Poisson's ratio and volume per atom of crystals of space group Immm

The table lists Poisson's ratio and volume per atom for 11 crystals of space group Immm, calculated with PET-OMat-S in UPET. Synthesizability is outside the scope of these calculations, and some of the crystals exist only on paper.

```
crystal      Poisson's ratio  volume per atom (Å³)
Ag3BrCl2              0.4076                 22.97
Y2Ni2Ge               0.3305                 18.41
Pd2Pt4Si2Ge           0.3672                 16.16
NbWSi2                0.3360                 15.29
NiRu2                 0.2814                 12.84
AlCoCu2               0.3842                 11.92
VNi2                  0.3216                 11.42
Mn3Fe6SiGe2           0.3131                 11.27
Fe2Ni3                0.3054                 11.14
ZrNbB4                0.1611                  9.79
Ti2VCN2               0.2441                  9.49
```

Of all entries, Ag3BrCl2 has the highest Poisson's ratio, 0.4076, and ZrNbB4 the lowest, 0.1611. In general, where the Poisson's ratio is higher, the volume per atom is larger too. Compare AlCoCu2 (Poisson's ratio 0.3842, volume per atom 11.92 Å³) with Y2Ni2Ge (Poisson's ratio 0.3305, volume per atom 18.41 Å³). Here the crystal with the higher Poisson's ratio has the smaller volume per atom. VNi2 and NiRu2 also run counter to the tendency. Of the two, VNi2 has the higher Poisson's ratio (0.3216 versus 0.2814), while its volume per atom is smaller (11.42 Å³ versus 12.84 Å³).